The longitudinal speed of sound and density of states near the Fermi level given here for 6 crystals that contain palladium were obtained by calculation, using PBEsol as implemented in GPAW.

| crystal | longitudinal speed of sound (km/s) | DOS within 0.2 eV of the Fermi level (states/eV per atom) |
|---|---|---|
| Li3Pd (I4/mmm) | 3.811 | 0.29 |
| PdPt3 (Cu3Au type) | 4.312 | 1.79 |
| AlPd3 (Cu3Au type) | 5.281 | 0.80 |
| FePd (P4/mmm) | 5.591 | 0.63 |
| LiPd (CsCl type) | 4.136 | 0.34 |
| CaPd (CsCl type) | 3.970 | 0.39 |

Of all crystals in the table, PdPt3 has the highest density of states near the Fermi level (1.79 states/eV per atom) and Li3Pd the lowest (0.29 states/eV per atom). Looking at the density of states near the Fermi level and the longitudinal speed of sound side by side, the two tend to rise together. Not every pair follows the trend. PdPt3, whose density of states near the Fermi level is higher than that of FePd (1.79 states/eV per atom versus 0.63 states/eV per atom), has a longitudinal speed of sound of 4.312 km/s, which is lower than the 5.591 km/s found for FePd.